Minimum direct gap and ionisation energy of films that contain gallium

Listed here are 9 films that contain gallium with their minimum direct gap and ionisation energy, as calculated with HISS in the unnamed plane-wave code. Before these calculations I relaxed the crystal structures with a different method, HSE06.

| crystal | crystal structure | film | minimum direct gap (eV) | ionisation energy (eV) |
|---|---|---|---|---|
| Al2Ga3SbP4(11-20) | R3m | 5.9 Å | 0.924 | 5.71 |
| Ga2GeTe(110) | I-42d | 12.6 Å | 1.564 | 5.15 |
| RbGaSbH(11-20) | P3m1 | 4.4 Å | 2.014 | 4.30 |
| Ga2In2Te5S(010) | Cm | 8.3 Å | 2.345 | 6.19 |
| GaAg2BS4(100) | I-4 | 13.7 Å | 2.835 | 6.68 |
| SrAlGaSe4(100) | P4/nbm | 11.5 Å | 3.574 | 7.00 |
| GaBiO3(001) | Pcca | 19.8 Å | 3.599 | 5.87 |
| Zn2GaNO2(100) | Cmc2_1 | 9.6 Å | 3.692 | 6.74 |
| Ga2O3(100) | Pbcn | 11.0 Å | 5.114 | 8.14 |

Where one crystal has a higher ionisation energy than another, its minimum direct gap is usually larger too. The minimum direct gap of Al2Ga3SbP4(11-20) is smaller than that of RbGaSbH(11-20) (0.924 eV against 2.014 eV), even though Al2Ga3SbP4(11-20) has the higher ionisation energy (5.71 eV against 4.30 eV). The ionisation energy ranges from 4.30 eV for RbGaSbH(11-20) to 8.14 eV for Ga2O3(100). The 3 crystals that contain oxygen have a mean ionisation energy of 6.92 eV. The others average 5.84 eV.